## Crystals of space group Amm2 that contain copper: calculated mean nearest-neighbour distance, density of states near the Fermi level and density

Listed below are 8 crystals of space group Amm2 that contain copper together with their mean nearest-neighbour distance, density of states near the Fermi level and density, as calculated with PBEsol using the unnamed code. Unlike the other columns, the mean atomic mass is obtained from the formula rather than from the calculations. These calculations leave open whether every crystal listed can be made, and several exist only on paper.

<table>
<tr><th>crystal</th><th>mean atomic mass (u)</th><th>mean nearest-neighbour distance (Å)</th><th>DOS within 0.2 eV of the Fermi level (states/eV per atom)</th><th>density (g/cm³)</th></tr>
<tr><td>Cu2AgSn</td><td>88.4</td><td>2.6829</td><td>0.3</td><td>9.531</td></tr>
<tr><td>GaCu4Ag2Sn</td><td>82.3</td><td>2.5852</td><td>0.3</td><td>9.437</td></tr>
<tr><td>CuAg3Au2Sn2</td><td>127.3</td><td>2.8381</td><td>0.3</td><td>11.983</td></tr>
<tr><td>Al3NiCuPt</td><td>66.4</td><td>2.5231</td><td>0.3</td><td>8.309</td></tr>
<tr><td>Ni2CuAu3Sn2</td><td>126.2</td><td>2.5962</td><td>0.5</td><td>12.879</td></tr>
<tr><td>Cu5RhMo2</td><td>76.6</td><td>2.5417</td><td>0.8</td><td>9.980</td></tr>
<tr><td>Co2CuAg3Sn2</td><td>92.8</td><td>2.6409</td><td>0.8</td><td>9.852</td></tr>
<tr><td>Co7Cu3</td><td>60.3</td><td>2.4393</td><td>0.8</td><td>9.408</td></tr>
</table>

The mean nearest-neighbour distance and the mean atomic mass tend to rise together: where the mean nearest-neighbour distance is larger, the mean atomic mass is mostly higher too. One counterexample is Cu2AgSn, whose mean nearest-neighbour distance of 2.6829 Å is larger than that of Ni2CuAu3Sn2 (2.5962 Å). Its mean atomic mass of 88.4 u is nevertheless lower than the 126.2 u found for Ni2CuAu3Sn2. With a mean nearest-neighbour distance of 2.5852 Å for GaCu4Ag2Sn and 2.5962 Å for Ni2CuAu3Sn2, the two crystals are almost equal in this respect. Their mean atomic mass, however, is 82.3 u and 126.2 u.